# Crystals of space group P4/mmm and their calculated maximum zone-centre phonon frequency without LO shift and density

The following table summarizes the maximum zone-centre phonon frequency without LO shift and density of 14 crystals of space group P4/mmm, as calculated with UPET at the PET-OMat-S level.

| crystal | max. phonon at Γ, no LO shift (cm⁻¹) | density (g/cm³) |
|---|---|---|
| VIr | 227 | 14.5 |
| CsLaSn2S6 | 303 | 4.5 |
| Ta2CoRu | 162 | 14.2 |
| HfTaRu4Si4 | 525 | 9.5 |
| Ca2ScSbO6 | 779 | 4.3 |
| MnFe2Ni3 | 277 | 8.4 |
| CrMoN2 | 450 | 7.7 |
| TiTa2Ru3 | 264 | 12.7 |
| Ta3Si5 | 349 | 9.3 |
| LiGaO2 | 658 | 5.2 |
| TaNbNi6 | 240 | 10.4 |
| TiTaAl6 | 351 | 5.1 |
| BaPd2P2 | 292 | 6.4 |
| La2NiSnO6 | 773 | 7.0 |

A tendency for the maximum zone-centre phonon frequency without LO shift to be lower in crystals whose density is higher can be seen in the table. A deviation is observed for HfTaRu4Si4 compared with BaPd2P2. Its density is higher (9.5 g/cm³ against 6.4 g/cm³), but its maximum zone-centre phonon frequency without LO shift (525 cm⁻¹) is higher than that of BaPd2P2 (292 cm⁻¹). A similar density does not imply a similar maximum zone-centre phonon frequency without LO shift, as shown by LiGaO2 (5.2 g/cm³, 658 cm⁻¹) and TiTaAl6 (5.1 g/cm³, 351 cm⁻¹). Averaged over the 3 crystals that contain ruthenium, the density is 12.1 g/cm³. For the rest of the table, the average is 7.5 g/cm³. The density ranges from 4.3 g/cm³ for Ca2ScSbO6 to 14.5 g/cm³ for VIr.